## The formation energy, elastic constant C12, elastic constant C33 and Poisson's ratio of crystals that contain aluminium from calculation

The table lists the formation energy, elastic constant C12, elastic constant C33 and Poisson's ratio of 9 crystals that contain aluminium. All values were calculated with MACE-MPA-0+D3(BJ) in MACE.

| crystal | formation energy (eV/atom) | C12 (GPa) | C33 (GPa) | Poisson's ratio |
|---|---|---|---|---|
| AlN (wurtzite) | −1.5533 | 139.7 | 237 | 0.25 |
| HfZnAl2O6 (P-3m1) | −2.8717 | 122.2 | 154 | 0.27 |
| Y2AlIn2N5 (R-3m) | −0.8755 | 138.0 | 344 | 0.29 |
| Al2PN (P3m1) | −0.8124 | 86.0 | 245 | 0.34 |
| AlTlSb2 (P-4m2) | 0.0618 | 31.6 | 64 | 0.35 |
| AlInCu2O4 (P-3m1) | −1.6534 | 81.2 | 416 | 0.36 |
| Mg2AlAgSe4 (I-42m) | −0.9215 | 48.1 | 63 | 0.37 |
| Al2CuAgSe4 (I-4) | −0.5834 | 57.0 | 77 | 0.37 |
| NbAlSi2O8 (I-4m2) | −2.8289 | 243.8 | 416 | 0.43 |

The highest elastic constant C12 in the table belongs to NbAlSi2O8, with 243.8 GPa. The lowest belongs to AlTlSb2, with 31.6 GPa. Where the elastic constant C33 is higher, the elastic constant C12 is mostly higher too. AlInCu2O4 does not fit this pattern when set beside AlN. Its elastic constant C33 is higher, 416 GPa against 237 GPa. Its elastic constant C12 is lower, 81.2 GPa against 139.7 GPa. The 3 crystals that contain oxygen have a mean elastic constant C12 of 149.1 GPa. The others have a mean of 83.4 GPa.